## Lattice parameter a, Poisson's ratio, elastic constant C13 and elastic constant C33 of crystals of space group P-6m2 that contain tellurium

This table holds calculated values of the lattice parameter a, Poisson's ratio, elastic constant C13 and elastic constant C33 for 6 crystals of space group P-6m2 that contain tellurium. The calculations were done in VASP at the PBE+D3(BJ) level.

```
crystal   a (Å)  Poisson's ratio  C13 (GPa)  C33 (GPa)
MoTeSe     3.38             0.19      14.93         69
ReTeS      3.31             0.30      19.61         69
WMoTe4     3.50             0.17      15.38         69
GaInTeSe   4.06             0.26      11.12         38
AlInTe2    4.19             0.24      11.14         32
WMoTe2S2   3.31             0.21      13.10         69
```

The mean lattice parameter a is 3.40 Å among the 3 crystals that contain molybdenum and 3.85 Å among the rest. There is a general tendency for the lattice parameter a to be smaller in crystals whose elastic constant C33 is higher.